For 10 crystals that contain molybdenum I give here the formation energy and density. The values come from my own calculations with PBEsol, run in VASP.

| crystal | structure | formation energy (eV/atom) | density (g/cm³) |
|---|---|---|---|
| ReMo3 | Pm-3n | 0.01 | 12.9 |
| Mo3O | P-31c | −0.33 | 9.6 |
| YPt2Mo | Amm2 | −0.46 | 13.6 |
| W3MoSi8 | P2/m | −0.49 | 9.0 |
| Ni3Pt2MoSi6 | P4mm | −0.51 | 8.9 |
| CaMo6S8 | R-3 | −0.98 | 5.4 |
| W2MoS3O6 | Cmmm | −1.20 | 5.0 |
| CrMoO6 | P4/mbm | −1.63 | 4.2 |
| WMoO6 | Pmm2 | −2.10 | 5.6 |
| W3MoO12 | P4 | −2.16 | 6.4 |

Of the crystals listed, YPt2Mo has the highest density, 13.6 g/cm³, and CrMoO6 the lowest, 4.2 g/cm³. A higher density mostly goes with a higher formation energy in this table. Compare W3MoO12 and W2MoS3O6. Although the density of W3MoO12 (6.4 g/cm³) is higher than that of W2MoS3O6 (5.0 g/cm³), the formation energy of W3MoO12 (−2.16 eV/atom) is lower than that of W2MoS3O6 (−1.20 eV/atom). A mean density of 6.2 g/cm³ for the 5 crystals that contain oxygen stands against a mean of 10.0 g/cm³ for all others.